**Calculated density of states near the Fermi level, change in volume per atom, distance to the site's neighbours and substitution energy for arsenic-doped crystals**

All values in this table were calculated with PBEsol, using the unnamed code. It covers the density of states near the Fermi level, change in volume per atom, distance to the site's neighbours and substitution energy of 6 arsenic-doped crystals.

| crystal | crystal structure | defect | DOS within 0.4 eV of the Fermi level (states/eV per atom) | change in volume (%) | mean distance to neighbours (Å) | substitution energy (eV) |
|---|---|---|---|---|---|---|
| Si6GeC5 | Cm | As-doped, cell of 48 atoms | 0.099 | −0.2 | 2.279 | −0.106 |
| HfNi2Si2 | I4/mmm | As-doped, cell of 45 atoms | 0.522 | 0.4 | 2.305 | 0.687 |
| Co2NiSi6 | P-3m1 | As-doped, cell of 36 atoms | 0.239 | 1.1 | 2.339 | 1.026 |
| Si5Sn3 | P1 | As-doped, cell of 32 atoms | 0.214 | 0.7 | 2.620 | 0.268 |
| W4Si5Ge3 | Amm2 | As-doped, cell of 24 atoms | 0.196 | 0.2 | 2.687 | 0.411 |
| WSiGe | I4mm | As-doped, cell of 27 atoms | 0.218 | 0.9 | 2.691 | 0.958 |

The density of states near the Fermi level was highest for As-doped HfNi2Si2 (0.522 states/eV per atom) and lowest for As-doped Si6GeC5 (0.099 states/eV per atom). In most cases, the crystals with the higher substitution energy also showed the higher density of states near the Fermi level. Against the tendency, As-doped Co2NiSi6 shows a higher substitution energy than As-doped HfNi2Si2 (1.026 eV vs. 0.687 eV), while its density of states near the Fermi level is lower (0.239 states/eV per atom vs. 0.522 states/eV per atom). A mean density of states near the Fermi level of 0.171 states/eV per atom was found for the 3 crystals that contain germanium, compared with 0.325 states/eV per atom for the remainder. Only neutral defects were considered. The energies given assumed that atoms were exchanged with the pure elements.